The minimum direct gap and effective electron mass given here for 11 crystals of four elements came from LAK calculations run in VASP 6.6.1. All crystal structures came from an earlier relaxation with PBE+D3(BJ).

```
crystal     structure  minimum direct gap (eV)  electron mass (mₑ)
SrGeCO           P3m1                     1.91               0.176
PtSnSe2S2       P-3m1                     1.42               0.358
TiSn3SeS7        P3m1                     0.68               0.890
GaAgH4O4         P2/m                     1.56               0.382
Hf3SnSe5S3       P3m1                     1.53               0.551
ZrSnN2Cl2        C2/m                     2.19               0.670
LiInNCl           R3m                     1.75               0.230
PtSnSe2S2          Pm                     0.98               0.701
ZrSn3Se4S4       P3m1                     1.51               0.527
ZrV2H2O6        P-3m1                     3.30               1.508
BaGeCO           P3m1                     1.39               0.164
```

At the two ends of the range of minimum direct gap stood ZrV2H2O6 with 3.30 eV and TiSn3SeS7 with 0.68 eV. In this set, the minimum direct gap did not follow the effective electron mass in any clear way. The mean minimum direct gap was 2.33 eV for the 3 crystals that contain zirconium and 1.40 eV for the rest.

These calculations did not show whether all of these crystals can be made, and some of them exist only on paper.